**Point defects in crystals that contain nickel: calculated density of states near the Fermi level and outward shift of the neighbours**

Using PBEsol within VASP, we calculated the density of states near the Fermi level and outward shift of the neighbours of 9 point defects in crystals that contain nickel. The results are collected in the table.

```
crystal,crystal structure,defect,DOS within 0.4 eV of the Fermi level (states/eV per atom),mean outward shift of neighbours (Å)
NiIrAs,P4/nmm,"Ir-on-As antisite, cell of 24 atoms",0.7,0.05
CoNiPt,I4mm,"Pt-on-Co antisite, cell of 27 atoms",1.2,0.06
CoNi3Si8,Pmmm,"Co-on-Ni antisite (site 2 of 2), cell of 24 atoms",0.2,-0.02
NiSi,Pnma,"Si-on-Ni antisite, cell of 32 atoms",0.3,0.05
FeNiB2,Amm2,"B vacancy (site 2 of 2), cell of 23 atoms",0.5,-0.03
CoNi2Si6,P-3m1,"Si-on-Ni antisite, cell of 36 atoms",0.3,0.10
Fe3Ni5Pt4,Cmmm,"Fe-on-Ni antisite (next to 4 Fe, 6 Ni and 2 Pt), cell of 24 atoms",0.9,0.00
FeNi,WC type,"Fe vacancy, cell of 35 atoms",1.1,-0.03
Al6Ni2IrRu3,P4mm,"Al-on-Ni antisite (site 2 of 2), cell of 24 atoms",0.4,0.11
```

Averaged over the 3 crystals that contain iron, the outward shift of the neighbours is -0.02 Å. The other crystals average 0.06 Å. No consistent trend connects the density of states near the Fermi level with the outward shift of the neighbours in the present data.